r2SCAN calculations in VASP 6.6.1 gave the band gap and volume per atom listed here for 12 crystals that contain zinc. The mean atomic mass was not calculated but followed from the formula.

\begin{tabular}{lrrr}
\hline
crystal & band gap (eV) & volume per atom (Å³) & mean atomic mass (u) \\
\hline
KZnPF (P4/nmm) & 0.0 & 22.1 & 39 \\
Zn2S3 (P-3m1) & 0.0 & 17.4 & 45 \\
ZnGaAs2 (I-42d) & 0.0 & 22.4 & 71 \\
ZnSe (NiAs type) & 0.0 & 19.0 & 72 \\
ZnBr2 (fluorite) & 0.2 & 25.0 & 75 \\
RbZnBr3 (cubic perovskite) & 0.8 & 28.9 & 78 \\
ZnSe2 (Pa-3) & 1.2 & 20.9 & 74 \\
MgZnTe2 (R3m) & 1.9 & 31.1 & 86 \\
Zn4Se3S (P-43m) & 2.0 & 21.9 & 66 \\
MgZnTe2 (P-4m2) & 2.1 & 31.2 & 86 \\
RbZnCl3 (cubic perovskite) & 2.2 & 24.1 & 51 \\
ZnS (P6\_3mc) & 2.7 & 19.6 & 49 \\
\hline
\end{tabular}

At the top of the range in volume per atom stood MgZnTe2 (P-4m2) with 31.2 Å³, and at the bottom Zn2S3 with 17.4 Å³. A tendency showed between mean atomic mass and volume per atom: the two mostly rose together. ZnSe and KZnPF did not fit the tendency. ZnSe had the higher mean atomic mass, 72 u against 39 u, and still the smaller volume per atom, 19.0 Å³ against 22.1 Å³. A mean volume per atom of 19.6 Å³ was found for the 3 crystals that contain sulfur, and of 25.0 Å³ for the others.